The table below lists the Debye temperature, density and Young's modulus of 8 crystals that contain oxygen, all calculated with PET-OMat-S in UPET.

| crystal | elastic Debye temperature (K) | density (g/cm³) | Young's modulus (GPa) |
|---|---|---|---|
| CdCoO2 (P4/mmm) | 390.2 | 7.019 | 134.7 |
| Ba2TaMnO6 (P4/mmm) | 462.1 | 7.165 | 201.4 |
| LaVSO2 (P4/mmm) | 420.8 | 5.454 | 141.6 |
| TiNbMo2O10 (P4mm) | 406.2 | 4.009 | 90.5 |
| MnZn6O8 (Fm-3m) | 463.0 | 5.946 | 147.9 |
| SiO2 (P3_221) | 574.0 | 2.502 | 95.7 |
| NbFePb2O6 (Pmm2) | 242.9 | 7.531 | 62.5 |
| NaNbSO2 (P4/mmm) | 585.5 | 3.759 | 187.3 |

In most cases, the crystals with a higher Debye temperature show a lower density. Exceptions exist. For Ba2TaMnO6, the Debye temperature is 462.1 K and the density 7.165 g/cm³, for TiNbMo2O10 they are 406.2 K and 4.009 g/cm³, so the Debye temperature of Ba2TaMnO6 is higher while its density is higher. The table spans density values from 2.502 g/cm³ for SiO2 up to 7.531 g/cm³ for NbFePb2O6.